### The electron affinity, ionisation energy and band gap of films with (0001) faces

The table summarizes PBE+D3 results from CP2K 2026.2 for the electron affinity, ionisation energy and band gap of 7 films with (0001) faces. All calculations start from structures that had already been relaxed with PBEsol.

| crystal | crystal structure | film | electron affinity (eV) | ionisation energy (eV) | band gap (eV) |
|---|---|---|---|---|---|
| Al2O3(0001) | R-3c | 8.7 Å | 1.872 | 6.9 | 4.98 |
| GeO2(0001) | P3_221 | 9.5 Å | 4.791 | 8.2 | 3.39 |
| Ga2O3(0001) | R-3c | 4.5 Å | 3.796 | 6.2 | 2.45 |
| GaInO3(0001) | R-3 | 14.1 Å | 4.473 | 6.3 | 1.78 |
| In2O3(0001) | R-3c | 9.7 Å | 5.106 | 6.6 | 1.50 |
| CdSnO3(0001) | R-3 | 20.0 Å | 5.106 | 6.5 | 1.39 |
| Ge3N4(0001) | P6_3/m | 4.6 Å | 5.696 | 6.1 | 0.42 |

The band gap spans from 0.42 eV for Ge3N4(0001) up to 4.98 eV for Al2O3(0001). Looking down the table, the crystals with a larger band gap mostly show a smaller electron affinity. Not every crystal follows this pattern. Compare GeO2(0001) and Ga2O3(0001), whose band gap values are 3.39 eV and 2.45 eV, respectively. Although the band gap of GeO2(0001) is larger, its electron affinity (4.791 eV) is larger than that of Ga2O3(0001) (3.796 eV).